## Calculated lattice parameter b and lattice parameter c of crystals of space group Fmmm that contain indium

The entries in the table are the lattice parameter b and lattice parameter c of 10 crystals of space group Fmmm that contain indium, computed with PBE in GPAW.

| crystal | b (Å) | c (Å) |
|---|---|---|
| In2H2Cl3F | 9.4297 | 10.2536 |
| Al5GaIn2 | 8.0277 | 13.0314 |
| InTlAsCl | 10.9929 | 12.2266 |
| Ca2InGe | 9.7376 | 9.9198 |
| InTlAsBr | 11.1938 | 12.2546 |
| AlGa5In2 | 8.2835 | 12.9729 |
| In2H2ClF3 | 8.5018 | 9.3997 |
| InTlAsI | 11.5840 | 12.3465 |
| AlInCu | 8.9570 | 9.1658 |
| GaInTeSe | 11.7439 | 11.9788 |

The lattice parameter c does not follow the lattice parameter b in any recognisable way here. Only one element differs between the members of the series InTlAsCl 12.2266 Å, InTlAsBr 12.2546 Å, InTlAsI 12.3465 Å, moving down a group, and the lattice parameter c increases throughout.